This table gives the density of states near the Fermi level, formation energy, volume per atom and density of 9 crystals that contain niobium, as obtained from optB88-vdW calculations carried out in VASP.

```
crystal  structure  DOS within 0.2 eV of the Fermi level (states/eV per atom)  formation energy (eV/atom)  volume per atom (Å³)  density (g/cm³)
TiNbSi2    Heusler                                                        1.1                     -0.1486                15.586            5.246
NbSi          Cmmm                                                        0.6                     -0.2378                16.180            6.209
NbP        WC type                                                        0.3                     -1.0023                16.170            6.361
NbC      rock salt                                                        0.4                     -0.6670                11.490            7.581
NbMoN2    P6_3/mmc                                                        0.3                     -0.8763                10.593            8.499
Nb3In       P4/mmm                                                        0.7                     -0.0147                19.081            8.562
HfNb2N3     I4/mmm                                                        0.4                     -1.4108                11.362            9.897
Ta4NbC5     I4/mmm                                                        0.3                     -0.6890                11.275           12.912
TaNbW2     Heusler                                                        0.7                     -0.0803                16.970           15.694
```

In most cases, a higher density of states near the Fermi level goes together with a higher formation energy. The trend does not hold for HfNb2N3 and Ta4NbC5. Although HfNb2N3 has the higher density of states near the Fermi level of the two (0.4 states/eV per atom against 0.3 states/eV per atom), its formation energy is lower than that of Ta4NbC5 (-1.4108 eV/atom against -0.6890 eV/atom). At the two ends of the range in formation energy are Nb3In, with -0.0147 eV/atom, and HfNb2N3, with -1.4108 eV/atom.